Calculated distance to the site's neighbours and substitution energy of point defects in crystals that contain hafnium

We calculated the distance to the site's neighbours and substitution energy of 13 point defects in crystals that contain hafnium. The method was PET-MAD-S 1.6, and the program was UPET. The results are in the table.

| crystal | crystal structure | defect | mean distance to neighbours (Å) | substitution energy (eV) |
|---|---|---|---|---|
| Hf5Ge3 | P6_3/mcm | Al-doped, cell of 32 atoms | 2.928 | 0.8 |
| Hf4Co7Ge6 | Im-3m | Ta-doped, cell of 34 atoms | 2.744 | 1.3 |
| HfTiSi4 | F222 | W-doped, cell of 36 atoms | 2.726 | 0.8 |
| HfB2 | P6/mmm | W-doped, cell of 24 atoms | 2.474 | 2.2 |
| HfNi2Si2 | I4/mmm | In-doped, cell of 25 atoms | 2.462 | 2.4 |
| HfTiNbN3 | Imm2 | As-doped, cell of 30 atoms | 2.462 | 4.5 |
| HfTa2Nb3N6 | Amm2 | Pb-doped, cell of 24 atoms | 2.448 | 5.6 |
| Hf3CN2 | P-3m1 | P-doped, cell of 24 atoms | 2.428 | 1.6 |
| Zr3HfCN3 | P3m1 | F-doped, cell of 32 atoms | 2.406 | −3.0 |
| HfBe2 | P6/mmm | Li-doped, cell of 36 atoms | 2.271 | 1.6 |
| HfTi3N4 | R-3m | Sn-doped, cell of 32 atoms | 2.188 | 6.2 |
| HfSiC2 | Cmc2_1 | Ga-doped, +1.5% biaxial strain in the (10-10) plane, cell of 32 atoms | 2.103 | 1.2 |
| HfSn3O8 | P2/m | Ga-doped, cell of 24 atoms | 2.006 | 1.8 |

Distance to the site's neighbours and substitution energy showed no clear relation in this table. A similar distance to the site's neighbours did not mean a similar substitution energy. P-doped Hf3CN2 and F-doped Zr3HfCN3 had distance to the site's neighbours values of 2.428 Å and 2.406 Å, but substitution energy values of 1.6 eV and −3.0 eV. The defects were neutral. Their energies were taken for atoms exchanged with the pure elements.